Below are the formation energy and maximum atomic spin moment of 7 crystals of space group R3. All values were calculated with PBE in VASP 6.6.1.

| crystal | formation energy (eV/atom) | max. spin moment of an atom (μB) |
|---|---|---|
| GdGa3O6 | -2.17 | 6.77 |
| TiMn2SnO6 | -1.96 | 4.38 |
| SrCrFeAsO6 | -1.79 | 3.67 |
| SrFeReAsO6 | -1.58 | 3.50 |
| ZnCuSn2O6 | -1.29 | 0.62 |
| Ga4Fe3Pd7 | -0.34 | 3.04 |
| GaNi3Cu6Pd4 | -0.08 | 0.00 |

The formation energy ranges from -2.17 eV/atom for GdGa3O6 to -0.08 eV/atom for GaNi3Cu6Pd4. Crystals with a higher formation energy mostly have a smaller maximum atomic spin moment.

The tendency does not hold for Ga4Fe3Pd7 and ZnCuSn2O6. Although the formation energy of Ga4Fe3Pd7 is higher (-0.34 eV/atom against -1.29 eV/atom), its maximum atomic spin moment is larger (3.04 μB against 0.62 μB). Taking the 3 crystals that contain gallium separately, their mean formation energy is -0.86 eV/atom, compared with -1.66 eV/atom for the remaining crystals.

These calculations do not show whether all of these crystals can be made, and some of them exist only on paper.